## Table of volume per atom and density for crystals of space group R3m

The following values of volume per atom and density for 8 crystals of space group R3m are calculated, not measured. The calculations used PET-MAD-S 1.6 as implemented in UPET. Mean atomic masses are taken from the chemical formula rather than from the calculations.

| crystal | volume per atom (Å³) | mean atomic mass (u) | density (g/cm³) |
|---|---|---|---|
| Ga2BiSb | 30.534 | 118 | 6.4 |
| GeSn | 29.246 | 96 | 5.4 |
| CdPbTeS | 27.219 | 120 | 7.3 |
| Al2Ga2SbAs3 | 24.323 | 67 | 4.6 |
| Be4CdSe2S3 | 17.496 | 40 | 3.8 |
| SnC | 16.080 | 65 | 6.7 |
| YSc3Al3N7 | 10.430 | 29 | 4.6 |
| MgAl2O4 | 9.371 | 20 | 3.6 |

The density ranges from 3.6 g/cm³ for MgAl2O4 to 7.3 g/cm³ for CdPbTeS. There is a broad tendency for the density and the mean atomic mass to rise together, with some exceptions. The tendency does not hold for SnC and GeSn. Although SnC has a higher density (6.7 g/cm³, against 5.4 g/cm³ for GeSn), its mean atomic mass of 65 u is lower than the 96 u of GeSn. Although the atoms of GeSn are heavier, it is the less dense of the two, because they take up more room: 29.246 Å³ per atom against 16.080 Å³ for SnC. Density is mean atomic mass divided by volume per atom, so the larger volume more than offsets the extra mass. Among the 3 crystals that contain aluminium, the density averages 4.3 g/cm³. Among the remaining crystals it averages 5.9 g/cm³.